**A look at band gaps in crystals of two elements**

What follows are the calculated band gaps of 10 crystals of two elements. The method was LDA, and the program was PySCF 2.15.1. The crystal structures were relaxed beforehand with HSE06. No calculation was needed for the mean atomic mass. The chemical formula fixes it.

\begin{tabular}{lrrr}
\hline
crystal & structure & band gap (eV) & mean atomic mass (u) \\
\hline
GaP & zinc blende & 1.47 & 50.35 \\
ZnO & wurtzite & 0.66 & 40.69 \\
GaSb & zinc blende & 0.00 & 95.74 \\
GeC & zinc blende & 1.77 & 42.32 \\
SiC & zinc blende & 1.38 & 20.05 \\
CaSe & CsCl type & 0.50 & 59.52 \\
AlN & rock salt & 4.39 & 20.49 \\
HfO2 & P4\_2/nmc & 4.48 & 70.16 \\
BaSe & CsCl type & 0.99 & 108.15 \\
Au2S & Pn-3m & 1.71 & 142.00 \\
\hline
\end{tabular}

In this table, the mean atomic mass and the band gap show no clear relation. The band gap spans a range from 0.00 eV for GaSb to 4.48 eV for HfO2.